Density, maximum zone-centre phonon frequency without LO shift and mean nearest-neighbour distance of crystals that contain yttrium

This entry covers 13 crystals that contain yttrium. Their density, maximum zone-centre phonon frequency without LO shift and mean nearest-neighbour distance come from MACE-MPA-0 calculations run in MACE.

\begin{tabular}{lrrr}
\hline
crystal & density (g/cm³) & max. phonon at Γ, no LO shift (cm⁻¹) & mean nearest-neighbour distance (Å) \\
\hline
LaLu2YO6 (P4/mmm) & 7.514 & 787 & 2.270 \\
YZr2Hf (P3m1) & 7.499 & 123 & 3.185 \\
YTaCu2Si4 (P4mm) & 6.673 & 325 & 2.532 \\
LaYIn2O6 (P4/mmm) & 6.403 & 736 & 2.245 \\
Y3Ga2N5 (R-3m) & 6.171 & 567 & 2.323 \\
YTaNbAlO8 (P2) & 6.010 & 783 & 1.946 \\
Y2AlRuO6 (P4/mmm) & 5.887 & 860 & 2.031 \\
Y3NbO7 (Cmcm) & 5.232 & 866 & 2.117 \\
Y4P2Te3 (P-6m2) & 4.792 & 209 & 2.983 \\
YClO (P4/nmm) & 4.601 & 485 & 2.475 \\
NaYSe2 (R-3m) & 4.263 & 213 & 2.933 \\
Ca2YNbO6 (Cc) & 3.821 & 730 & 2.090 \\
YSc3B2N6 (Cm) & 3.034 & 1713 & 1.686 \\
\hline
\end{tabular}

The maximum zone-centre phonon frequency without LO shift mostly falls as the mean nearest-neighbour distance rises. It does not hold for LaLu2YO6 and Ca2YNbO6. Here the crystal with the larger mean nearest-neighbour distance, LaLu2YO6 (2.270 Å against 2.090 Å), is also the one whose maximum zone-centre phonon frequency without LO shift is higher (787 cm⁻¹ against 730 cm⁻¹). Of all the crystals listed, YSc3B2N6 comes out with the highest maximum zone-centre phonon frequency without LO shift (1713 cm⁻¹), while YZr2Hf has the lowest (123 cm⁻¹). Calculations of this kind do not show whether all of these crystals can actually be made, and some of them exist only on paper.